The table below lists the elastic constant C33 and mean nearest-neighbour distance of 15 crystals that contain germanium, all of which were calculated with MACE-MPA-0+D3(BJ) in MACE.

| crystal | structure | C33 (GPa) | mean nearest-neighbour distance (Å) |
|---|---|---|---|
| GeBiTe3 | P-31m | 43.93 | 2.69 |
| GePbAsP | R3m | 53.69 | 2.46 |
| CdCu2GeTe4 | I-4 | 59.60 | 2.60 |
| Zn4Si3GeAs8 | P-4 | 92.10 | 2.40 |
| Mg2GeO4 | I-42d | 121.84 | 1.83 |
| Cd2SiGeN4 | I-4 | 167.57 | 1.90 |
| Cd2GeSnO6 | R3 | 200.35 | 1.99 |
| HfZn2GeO6 | R3 | 204.40 | 1.96 |
| ZrGeO4 | I-4m2 | 238.84 | 1.94 |
| Sr3HfGeO7 | I4mm | 271.36 | 2.10 |
| Mg2GeSnO6 | R3 | 293.64 | 1.96 |
| ZrHfGe2O8 | I-4 | 318.56 | 1.85 |
| Mg3ZnGe2O8 | P-3m1 | 321.29 | 1.86 |
| LaTaSiGeO8 | I-4m2 | 372.37 | 1.79 |
| GeO2 | rutile | 478.63 | 1.89 |

There is a tendency in the table for a larger mean nearest-neighbour distance to go together with a lower elastic constant C33, even if not every crystal fits it. When Mg2GeSnO6 and Mg2GeO4 are compared, the tendency is reversed: Mg2GeSnO6 has the larger mean nearest-neighbour distance, 1.96 Å against 1.83 Å, yet its elastic constant C33 is higher, 293.64 GPa against 121.84 GPa. Although the mean nearest-neighbour distance of Mg2GeO4 (1.83 Å) is almost equal to that of ZrHfGe2O8 (1.85 Å), the two crystals differ clearly in elastic constant C33, with 121.84 GPa and 318.56 GPa.